# Elastic constant C11, elastic constant C13 and Poisson's ratio of crystals that contain cadmium from calculation

Here you find 18 crystals that contain cadmium with their elastic constant C11, elastic constant C13 and Poisson's ratio, each calculated with r2SCAN in VASP.

```
crystal     structure  C11 (GPa)  C13 (GPa)  Poisson's ratio
CdSiAs2         I-42d      105.1         55             0.28
Be2Cd3Se4S      I-4m2       98.5         54             0.34
Cd2SeS           R-3m      122.2         53             0.30
HgCdSe2         P-4m2       75.5         46             0.37
MgCdS2          P-3m1      128.4         45             0.33
Ga2CdPbAs4      I-42m       85.7         45             0.28
CdS          wurtzite       84.5         45             0.37
Cd5HgSeS5        P31m       82.1         44             0.38
CdSiSb2         I-42d       76.9         41             0.28
Cd2SeS           P3m1       77.1         40             0.37
Cd6Se5S            R3       74.6         39             0.37
Cd4TeSe3         P3m1       68.9         34             0.36
MgCdTe2         P-3m1       77.2         34             0.39
MgCd2Te3        I-4m2       62.3         34             0.34
HgCdTe2        P4/mmm       83.6         34             0.32
Cd2TeSe          P3m1       65.1         31             0.36
MgCd2Te3       P6_3mc       58.8         26             0.35
In2CdTe4          I-4       35.9         20             0.27
```

The Poisson's ratio ranges from 0.27 for In2CdTe4 up to 0.39 for MgCdTe2. The elastic constant C11 and the Poisson's ratio show no clear relation in this table. Split the table into the 8 crystals that contain selenium and the rest. The mean Poisson's ratio is 0.36 in the first group and 0.32 in the second. A similar elastic constant C11 does not guarantee a similar Poisson's ratio: HgCdSe2 and CdSiSb2 have 75.5 GPa and 76.9 GPa, but 0.37 and 0.28.